## Table of band gap and effective electron mass for crystals of three elements

The table lists the band gap and effective electron mass of 8 crystals of three elements, as calculated with SCAN in VASP 6.6.1. The calculations were done on structures that had previously been relaxed with PBE.

<table>
<tr><th>crystal</th><th>structure</th><th>band gap (eV)</th><th>electron mass (mₑ)</th></tr>
<tr><td>ZnSnN2</td><td>Pna2_1</td><td>0.3</td><td>0.05</td></tr>
<tr><td>GeSnO4</td><td>P2/c</td><td>1.7</td><td>0.19</td></tr>
<tr><td>K3BrCl2</td><td>P-3m1</td><td>5.2</td><td>0.39</td></tr>
<tr><td>Cs2IF</td><td>P4/mbm</td><td>3.6</td><td>0.40</td></tr>
<tr><td>MgGeN2</td><td>R-3m</td><td>2.7</td><td>0.40</td></tr>
<tr><td>Rb4SnO4</td><td>P-1</td><td>2.6</td><td>0.42</td></tr>
<tr><td>MgMnSe2</td><td>P-3m1</td><td>1.2</td><td>0.69</td></tr>
<tr><td>HfTiS4</td><td>Pc</td><td>0.6</td><td>0.92</td></tr>
</table>

No clear relation between effective electron mass and band gap is seen in this table. Averaged over the 3 crystals that contain tin, the effective electron mass is 0.22 mₑ. For the remaining crystals, the average is 0.56 mₑ.